### Crystals of four elements compared by density, mean nearest-neighbour distance and band gap

Computed with r2SCAN (VASP 6.6.1): density, mean nearest-neighbour distance and band gap for 14 crystals of four elements.

| crystal | structure | density (g/cm³) | mean nearest-neighbour distance (Å) | band gap (eV) |
|---|---|---|---|---|
| TiTaZnPt | P4mm | 12.8 | 2.752 | 0.0 |
| Th3Co3SnPb2 | Amm2 | 12.0 | 2.805 | 0.0 |
| Si4Ge2SnC | Pm | 4.1 | 2.189 | 0.0 |
| In4Au4Sn3Sb | Pm | 9.7 | 2.848 | 0.0 |
| Hf3Co3Si2Ge | P-6 | 10.8 | 2.499 | 0.0 |
| Ni3IrSi3Ge | R3 | 9.0 | 2.392 | 0.0 |
| LuCdCuAs2 | P3m1 | 7.7 | 2.601 | 0.2 |
| SnPbTeSe | R3m | 7.2 | 3.088 | 0.4 |
| Sr2MnWO6 | Fm-3m | 6.5 | 2.124 | 0.4 |
| Ga3In3As5P | P1 | 5.3 | 2.480 | 0.5 |
| Zn2AlCuTe4 | Aem2 | 5.4 | 2.588 | 1.4 |
| AlGa2InP4 | P-42m | 3.9 | 2.395 | 1.8 |
| Ca2HfTiO6 | P4/mmm | 5.3 | 2.109 | 2.2 |
| RbK2BiCl6 | Fm-3m | 2.6 | 3.005 | 4.4 |

The highest density belongs to TiTaZnPt (12.8 g/cm³) and the lowest to RbK2BiCl6 (2.6 g/cm³). Crystals with a higher density mostly have a smaller band gap. An exception: SnPbTeSe has a higher density than Si4Ge2SnC (7.2 g/cm³, 4.1 g/cm³), and still its band gap is larger (0.4 eV, 0.0 eV).